# Crystals of space group I222: calculated lattice parameter c, formation energy, band gap and lattice parameter b

Here we give the lattice parameter c, formation energy, band gap and lattice parameter b for 6 crystals of space group I222. These are calculated values, obtained with PBE+D3(BJ) in VASP 6.6.1.

| crystal | c (Å) | formation energy (eV/atom) | band gap (eV) | b (Å) |
|---|---|---|---|---|
| BPTe4 | 8.474 | 0.31 | 0.0 | 6.439 |
| AlPTe4 | 9.449 | 0.03 | 0.0 | 6.348 |
| AlPSe4 | 9.227 | -0.32 | 1.0 | 5.949 |
| BPS4 | 8.842 | -0.38 | 1.9 | 5.484 |
| AlPS4 | 9.115 | -0.65 | 2.3 | 5.641 |
| BPO4 | 7.323 | -2.03 | 6.0 | 4.532 |

Of all the crystals in the table, BPTe4 has the largest lattice parameter b (6.439 Å) and BPO4 has the smallest lattice parameter b (4.532 Å). Sorting the table by lattice parameter b shows the formation energy mostly increasing along with it.

AlPS4 goes against the trend when set beside BPS4. Its lattice parameter b is larger, 5.641 Å against 5.484 Å, while its formation energy is lower, -0.65 eV/atom against -0.38 eV/atom. The lattice parameter b grows steadily as we move down the group in AlPS4 5.641 Å, AlPSe4 5.949 Å, AlPTe4 6.348 Å.

The band gaps here were calculated with PBE+D3(BJ), which usually gives values smaller than measured ones.